## Calculated distance to the site's neighbours and change in volume per atom for point defects in crystals that contain arsenic

For 17 point defects in crystals that contain arsenic, distance to the site's neighbours and change in volume per atom were calculated with CHGNet 0.3.0 using the chgnet package. The results are tabulated below.

```
crystal       crystal structure                                                               defect  mean distance to neighbours (Å)  change in volume (%)
B2SbAs                      R3m                                           Si-doped, cell of 32 atoms                             2.45                  3.16
NiIrAs                   P4/nmm                                                               25% Cu                             2.61                  2.77
Ga3As2P                    P3m1                   12.5% Bi, +0.5% biaxial strain in the (0001) plane                             2.71                  2.49
CaCo2As2                 I4/mmm                                                               25% Cu                             2.43                  2.38
Al3As2P                    P3m1                                                             8.33% Sn                             2.59                  2.10
In6As5P                      Pm                                           Sb-doped, cell of 24 atoms                             2.85                  1.60
Al2GaAs3                   Imm2                                           In-doped, cell of 30 atoms                             2.66                  1.41
Li2Fe2AsP                  P4mm                                           Cr-doped, cell of 24 atoms                             2.36                  0.82
Ga2In3As2P3                  Cm                                           Ge-doped, cell of 30 atoms                             2.59                  0.73
Al2In2SbAs2P               Pmm2                                                               25% Se                             2.71                  0.59
Ga3As2N                    P3m1                                           Si-doped, cell of 24 atoms                             2.39                  0.23
Ga3Sb2As                  I-4m2                                                             11.1% Se                             2.65                  0.21
TiAlAs                     Fdd2  Ta-doped, +2.4% biaxial strain in the (001) plane, cell of 24 atoms                             2.79                 −0.30
GaInSbAs                    R3m                     25% Zn, +1.5% biaxial strain in the (0001) plane                             2.59                 −0.69
In5Sb3As2                   R3m                                           Se-doped, cell of 30 atoms                             2.81                 −0.90
AlGaAsN                    P3m1                                                              11.1% C                             1.98                 −3.60
Cd2AsCl                    P3m1                     25% Cu, −1.2% biaxial strain in the (0001) plane                             2.57                 −8.49
```

There is no evident relation between the change in volume per atom and the distance to the site's neighbours among the crystals listed. The distance to the site's neighbours ranges from 1.98 Å for AlGaAsN with 11.1% C to 2.85 Å for Sb-doped In6As5P.